This table gives the maximum atomic spin moment, maximum shift of a host atom and gap between filled and empty levels of 8 nitrogen interstitials. The figures were calculated, using PBEsol within VASP 6.6.1.

| crystal | crystal structure | defect | max. spin moment of an atom (μB) | max. shift of a host atom (Å) | gap between filled and empty levels (eV) |
|---|---|---|---|---|---|
| MgGeN2 | R3m | N interstitial, cell of 29 atoms | 0.258 | 0.55 | 0.2 |
| Sc3InN4 | Cmmm | N interstitial, cell of 33 atoms | 0.224 | 0.36 | 0.0 |
| GaAl3N4 | P3m1 | N interstitial, +3% biaxial strain in the (0001) plane, cell of 33 atoms | 0.309 | 0.76 | 0.0 |
| RbC2N3 | Pbcm | N interstitial, cell of 25 atoms | 0.233 | 0.76 | 0.7 |
| GaInN2 | Cm | N interstitial, cell of 37 atoms | 0.286 | 0.57 | 0.0 |
| Ge3N4 | I-43d | N interstitial, cell of 29 atoms | 0.301 | 0.48 | 0.1 |
| NaH2N | Fddd | N interstitial, cell of 33 atoms | 0.322 | 0.98 | 1.1 |
| BeSiN2 | I-42d | N interstitial, cell of 33 atoms | 0.460 | 0.83 | 0.9 |

The maximum shift of a host atom and the maximum atomic spin moment tend to rise together: a larger maximum shift of a host atom mostly goes with a larger maximum atomic spin moment. One case running against this is the N interstitial in RbC2N3, whose maximum shift of a host atom (0.76 Å) exceeds that of the N interstitial in Ge3N4 (0.48 Å) while its maximum atomic spin moment (0.233 μB) is smaller than that of the N interstitial in Ge3N4 (0.301 μB). For the maximum atomic spin moment, the extremes are the N interstitial in BeSiN2 (0.460 μB) and the N interstitial in Sc3InN4 (0.224 μB), the former being the largest and the latter the smallest.